### Indium-doped crystals and their distance to the site's neighbours and substitution energy

So what's in the table: 13 indium-doped crystals, with distance to the site's neighbours and substitution energy for each, worked out using SevenNet-l3i5 in SevenNet 0.13.0.

```
crystal   crystal structure                                                              defect  mean distance to neighbours (Å)  substitution energy (eV)
ZnHgSe2                 R3m  In-doped, −1% biaxial strain in the (0001) plane, cell of 28 atoms                            2.615                    -0.927
Ti3Al              P6_3/mmc                                          In-doped, cell of 24 atoms                            2.931                     0.542
Cr2CuSe4             spinel                                          In-doped, cell of 28 atoms                            2.600                    -0.474
WSiGe                  C2/m                                          In-doped, cell of 36 atoms                            2.774                     1.519
Ge                 P6_3/mmc                                          In-doped, cell of 36 atoms                            2.652                     0.476
ZnCdSe2                 R3m                                          In-doped, cell of 28 atoms                            2.635                    -0.019
Zn3Al2S6                 R3                                          In-doped, cell of 33 atoms                            2.519                     0.884
RuSi              CsCl type                                          In-doped, cell of 32 atoms                            2.660                     2.242
CaRuO3               P6_322                                          In-doped, cell of 30 atoms                            2.242                     3.365
Nb3Al5                 Pmmm                                          In-doped, cell of 32 atoms                            2.949                     0.712
CdS                wurtzite                                          In-doped, cell of 36 atoms                            2.521                     0.080
SiC                  P6_3mc                                          In-doped, cell of 32 atoms                            2.139                     3.597
Ga3Sb2As               Imm2                                          In-doped, cell of 30 atoms                            2.760                     0.009
```

Between distance to the site's neighbours and substitution energy there's no clear relation in this table. In-doped ZnCdSe2 and In-doped RuSi have nearly the same distance to the site's neighbours, 2.635 Å and 2.660 Å, but their substitution energy differs clearly: -0.019 eV against 2.242 eV. Averaged over the 3 crystals that contain aluminium, distance to the site's neighbours comes to 2.800 Å. For all the others it's 2.560 Å. The range of distance to the site's neighbours runs from 2.139 Å for In-doped SiC up to 2.949 Å for In-doped Nb3Al5. The defects here are neutral, and their energies are for atoms exchanged with the pure elements.